The table below lists the band gap, ionisation energy and electron affinity of 10 films that contain lithium, calculated with PBEsol in SIESTA. Relaxation of the crystal structures had been carried out with PBE beforehand.

```
crystal           crystal structure    film  band gap (eV)  ionisation energy (eV)  electron affinity (eV)
LiP5(100)                    Pna2_1  10.5 Å            0.6                   4.317                    3.73
LiBC(11-20)                P6_3/mmc   8.2 Å            1.2                   4.544                    3.38
LiAgF2(100)                  Pmn2_1   7.8 Å            1.2                   5.909                    4.71
Rb2LiFeF6(11-20)              P-3m1   6.1 Å            1.6                   5.748                    4.13
Li2TaNbO6(11-20)                R-3   7.8 Å            2.6                   6.798                    4.20
KLi2PS4(100)                  I-42m   6.5 Å            2.7                   5.463                    2.76
Li2ZrO3(010)                   C2/c  13.6 Å            2.8                   5.328                    2.54
Li3AgBrCl3(100)                I4mm   5.2 Å            3.4                   6.411                    3.01
LiTaO3(0001)                    R-3  19.3 Å            4.4                   6.777                    2.38
Li2CO3(001)                    C2/c   8.7 Å            5.1                   6.155                    1.03
```

Band gap ranges from 0.6 eV for LiP5(100) up to 5.1 eV for Li2CO3(001). By and large, band gap decreases as electron affinity increases across these crystals. Against the tendency, Li2TaNbO6(11-20) shows a larger electron affinity than LiBC(11-20) (4.20 eV vs. 3.38 eV), while its band gap is larger (2.6 eV vs. 1.2 eV). For the 4 entries that contain oxygen, the mean band gap comes to 3.7 eV. For the rest it is 1.8 eV.